**Films with (10-10) faces, calculated density of states near the Fermi level and work function**

For 9 films with (10-10) faces, the density of states near the Fermi level and work function were computed at the PBEsol level in SIESTA 5.4.2 and are listed here. All calculations started from structures that had been relaxed with r2SCAN.

| crystal | crystal structure | film | DOS within 0.2 eV of the Fermi level (states/eV per atom) | work function (eV) |
|---|---|---|---|---|
| TaN(10-10) | P-62m | 7.5 Å | 0.38 | 4.06 |
| TaW6(10-10) | R-3 | 10.3 Å | 0.69 | 4.22 |
| HfAlNi(10-10) | P-62m | 17.7 Å | 0.53 | 3.56 |
| ZnGaAu(10-10) | P-62m | 18.8 Å | 0.34 | 4.36 |
| TiMoN2(10-10) | P-3m1 | 9.8 Å | 0.44 | 4.03 |
| Ti3Sn(10-10) | P6_3/mmc | 15.2 Å | 1.32 | 3.98 |
| PtTe(10-10) | NiAs type | 14.6 Å | 0.55 | 4.67 |
| Mg2Pb(10-10) | CdI2 type | 14.7 Å | 0.47 | 3.47 |
| PtAs(10-10) | NiAs type | 13.4 Å | 0.50 | 4.81 |

Sorting the crystals by density of states near the Fermi level did not bring the work function into any clear order. The work function ranged from 3.47 eV for Mg2Pb(10-10) to 4.81 eV for PtAs(10-10).